**Values of transverse speed of sound, lattice parameter a, elastic constant C12 and formation energy across crystals of space group P3**

For this entry we calculated the transverse speed of sound, lattice parameter a, elastic constant C12 and formation energy of 9 crystals of space group P3, using MACE-MPA-0 as implemented in MACE 0.3.16.

```
crystal	transverse speed of sound (km/s)	a (Å)	C12 (GPa)	formation energy (eV/atom)
Tl2SnBiAsS6	1.370	6.81	22.2	-0.334
Na2SnBiAsS6	1.579	6.73	26.2	-0.552
Si9Sn2C	2.997	6.71	45.5	0.163
Si9SnC2	3.342	6.31	49.4	0.203
SrLi2MgAsPO8	3.535	5.13	63.9	-2.487
Hf3Ru3BiAs2	2.188	6.78	136.5	-0.540
Ta2VN3	2.833	5.05	245.2	-0.967
Ta2MoN3	2.348	5.06	272.1	-0.793
Ta2WN3	2.240	5.07	293.2	-0.785
```

Where the elastic constant C12 is higher, the lattice parameter a is usually smaller. For Hf3Ru3BiAs2 and Si9Sn2C the rule breaks down. The elastic constant C12 is 136.5 GPa for Hf3Ru3BiAs2 and 45.5 GPa for Si9Sn2C, while the lattice parameter a is 6.78 Å for Hf3Ru3BiAs2 and 6.71 Å for Si9Sn2C, so the lattice parameter a of Hf3Ru3BiAs2 is larger.

The mean elastic constant C12 is 270.2 GPa among the 3 crystals that contain nitrogen and 57.3 GPa among the rest. Of all the entries, Ta2WN3 has the highest elastic constant C12, at 293.2 GPa, and Tl2SnBiAsS6 has the lowest, at 22.2 GPa.